For 14 crystals with the Heusler structure that contain gold, the table gives volume per atom, minimum optical phonon frequency and maximum zone-centre phonon frequency without LO shift as calculated with PET-OMat-S in UPET.

\begin{tabular}{lrrr}
\hline
crystal & volume per atom (Å³) & min. optical phonon at Γ (cm⁻¹) & max. phonon at Γ, no LO shift (cm⁻¹) \\
\hline
Al2CoAu & 14.06 & 98.80 & 276 \\
Al2AuPd & 15.41 & 80.19 & 235 \\
MgZn2Au & 16.26 & 99.35 & 232 \\
AlCu2Au & 14.08 & 145.31 & 225 \\
MnAlAu2 & 16.24 & 80.54 & 199 \\
GaCu2Au & 14.35 & 115.25 & 169 \\
Cu2AuSn & 16.24 & 92.88 & 150 \\
AuPd2Ge & 16.26 & 102.54 & 149 \\
InAg2Au & 18.88 & 83.36 & 129 \\
MnAu2Sn & 18.91 & 74.00 & 121 \\
Au2PdSn & 18.68 & 82.23 & 121 \\
Cd2AgAu & 19.48 & 71.86 & 117 \\
CuAu2Sn & 18.26 & 70.98 & 113 \\
InAuSn2 & 24.89 & 30.66 & 91 \\
\hline
\end{tabular}

The maximum zone-centre phonon frequency without LO shift and the volume per atom tend to move in opposite directions: a crystal whose maximum zone-centre phonon frequency without LO shift is higher usually has a smaller volume per atom. MgZn2Au runs against this: its maximum zone-centre phonon frequency without LO shift is higher than that of GaCu2Au (232 cm⁻¹ against 169 cm⁻¹), yet its volume per atom, 16.26 Å³, is larger than the 14.35 Å³ of GaCu2Au. With 24.89 Å³, InAuSn2 has the largest volume per atom in the table, while Al2CoAu has the smallest, 14.06 Å³.